**Calculated maximum atomic spin moments of crystals that contain copper**

Using FLEUR, the maximum atomic spin moments of 11 crystals that contain copper were calculated with PBE. The results are tabulated below. The geometries used here were obtained from an earlier relaxation with PBEsol. Values of mean atomic mass are taken from the formula and were not calculated.

| crystal | structure | max. spin moment of an atom (μB) | mean atomic mass (u) |
|---|---|---|---|
| AlCoCuAg | I-4m2 | 1.0 | 64.33 |
| AlCu2W | Heusler | 0.0 | 84.48 |
| CoCu5 | P4/mmm | 1.6 | 62.78 |
| CoCu | NiAs type | 1.6 | 61.24 |
| ZnCuO2 | P-4m2 | 0.0 | 40.23 |
| V2CuSe4 | spinel | 1.6 | 68.76 |
| Ni3Cu | Cu3Au type | 0.5 | 59.91 |
| Fe3Cu | Cu3Au type | 2.0 | 57.77 |
| MnAlCuSn | P4mm | 2.6 | 66.04 |
| ZrMnCu2 | P4mm | 3.4 | 68.31 |
| CoCu2Ag3Sn2 | R3m | 1.4 | 93.38 |

No clear relation between the mean atomic mass and the maximum atomic spin moment is seen in this table. For V2CuSe4 and ZrMnCu2, the values of mean atomic mass lie close together (68.76 u, 68.31 u), whereas those of maximum atomic spin moment do not (1.6 μB, 3.4 μB).